Crystals of three elements: formation energy, mean nearest-neighbour distance and effective hole mass from calculation

Each of the 16 crystals of three elements in this table has its formation energy, mean nearest-neighbour distance and effective hole mass from an r2SCAN+D3(BJ) calculation run in VASP.

```
crystal	structure	formation energy (eV/atom)	mean nearest-neighbour distance (Å)	hole mass (mₑ)
Ca2AuP	Heusler	-1.06	3.064	0.1
BiSbTe3	R3m	-0.20	3.060	0.1
In2TeSe	P3m1	-0.54	2.742	0.2
In3Se2S	Cm	-0.69	2.593	0.3
In2SeS	Pm	-0.70	2.554	0.3
HfSeS	P2/m	-1.73	2.577	0.3
Bi2TeSe2	R-3m	-0.35	2.942	0.3
ZrHf3Se8	P-1	-1.57	2.663	0.3
NbBiC2	P6_3mc	0.67	2.120	0.4
GeSeS	P2_1/c	-0.37	2.273	0.5
MgSnO2	P4/nmm	-2.02	2.043	0.7
Sn3Se2S4	P-1	-0.53	2.594	0.8
WMoSe4	Pmma	-0.68	2.526	0.9
Al2PN	P-6m2	0.05	2.094	1.4
Ge3Sb2O9	P6_3/m	-1.71	1.778	1.5
K3ZnH5	I4/mcm	-0.34	2.119	1.7
```

The highest formation energy in the table belongs to NbBiC2, at 0.67 eV/atom, and the lowest formation energy to MgSnO2, at -2.02 eV/atom. No clear link between effective hole mass and formation energy emerges from these rows.